In the table, 7 crystals of space group P2_1 that contain germanium appear with their Young's modulus, lattice parameter b and lattice parameter a. Each value was calculated with PET-OMat-S in UPET 0.3.1.

```
crystal	Young's modulus (GPa)	b (Å)	a (Å)
NbMnGe2	157.15	5.02	5.017
PdIrGe2	102.05	4.98	4.969
Ru2SiGe	204.48	4.81	4.805
CoRuSiGe	199.54	4.72	4.664
Mn2SiGe	224.71	4.64	4.646
Fe2SiGe	268.74	4.55	4.544
FeCoSiGe	239.22	4.54	4.534
```

As a rule, though not without exceptions, the crystals with the higher Young's modulus were those with the smaller lattice parameter b. This did not hold for NbMnGe2 and PdIrGe2. Although the Young's modulus was higher for NbMnGe2 (157.15 GPa) than for PdIrGe2 (102.05 GPa), the lattice parameter b of NbMnGe2 (5.02 Å) was larger than that of PdIrGe2 (4.98 Å). The highest Young's modulus in the table belonged to Fe2SiGe, at 268.74 GPa, while PdIrGe2 had the lowest Young's modulus, at 102.05 GPa.